Calculated Young's modulus, longitudinal speed of sound, elastic constant C33 and bulk modulus of crystals that contain aluminium

We calculated the Young's modulus, longitudinal speed of sound, elastic constant C33 and bulk modulus of 14 crystals that contain aluminium at the PET-OMAD-S level with UPET. The values are listed in the table below.

```
crystal	Young's modulus (GPa)	longitudinal speed of sound (km/s)	C33 (GPa)	bulk modulus (GPa)
ZnAl2Te4 (I-4)	50.4	3.4	51	32.47
AlAgSiSe4 (I-4)	50.9	3.6	58	36.89
AlIn5Sb4As2 (P3m1)	54.6	3.7	86	46.27
SrAl2Ag2 (I4/mmm)	59.3	4.0	84	60.41
Al2TeS2 (I4_1md)	51.2	4.2	48	29.67
AlGaIn2As4 (P3m1)	74.6	4.4	119	58.90
AlGa2As3 (P3m1)	93.2	4.9	130	64.88
Al2SbP (P3m1)	78.5	5.4	126	62.73
MgAlSi (P4/nmm)	52.4	5.9	93	60.48
TiNb4AlC2 (P-6m2)	201.8	6.2	289	157.84
Al2InP2N (P3m1)	109.7	6.4	180	93.16
Al3InP4 (I-42m)	97.8	6.5	111	78.20
Zr3Hf3Al6C10 (P-3m1)	353.7	7.5	352	195.42
Al2CS (R-3m)	284.9	9.6	363	152.51
```

Across the table, the Young's modulus is highest for Zr3Hf3Al6C10 (353.7 GPa) and lowest for ZnAl2Te4 (50.4 GPa). Crystals with a higher bulk modulus generally also have a higher Young's modulus, although the trend is not without exceptions. MgAlSi and AlGaIn2As4 provide a counterexample. The bulk modulus of MgAlSi is higher (60.48 GPa against 58.90 GPa), but the Young's modulus of MgAlSi is lower (52.4 GPa against 74.6 GPa). Averaged over the 3 crystals that contain carbon, the Young's modulus is 280.1 GPa. For the other crystals the average is 70.2 GPa.